## Crystals that contain chlorine, calculated volume per atom, band gap and density

For 9 crystals that contain chlorine, the volume per atom, band gap and density given below were calculated with PBE, using VASP.

| crystal | structure | volume per atom (Å³) | band gap (eV) | density (g/cm³) |
|---|---|---|---|---|
| Cs2Sr2Br3Cl3 | P-4m2 | 40.71 | 4.50 | 3.21 |
| K2YAuCl6 | Fm-3m | 30.68 | 2.05 | 3.12 |
| Rb2YAuCl6 | Fm-3m | 31.10 | 2.04 | 3.58 |
| Cs2YAuCl6 | Fm-3m | 31.84 | 2.02 | 3.99 |
| Bi3SbAsClO4 | Cm | 19.65 | 0.96 | 7.80 |
| La2Te2BrCl | Pmc2_1 | 29.74 | 0.77 | 6.03 |
| K2TaCl6 | Fm-3m | 28.53 | 0.00 | 3.05 |
| InCuPCl | P-6m2 | 24.05 | 0.00 | 4.23 |
| CsCoCl3 | P6_3/mmc | 28.05 | 0.00 | 3.53 |

In general, the band gap is larger where the volume per atom is larger. Although K2TaCl6 has a larger volume per atom than Bi3SbAsClO4 (28.53 Å³ and 19.65 Å³), its band gap of 0.00 eV is smaller than the 0.96 eV of Bi3SbAsClO4. The band gap decreases at every step of the series K2YAuCl6 2.05 eV, Rb2YAuCl6 2.04 eV, Cs2YAuCl6 2.02 eV, where a single element moves down its group.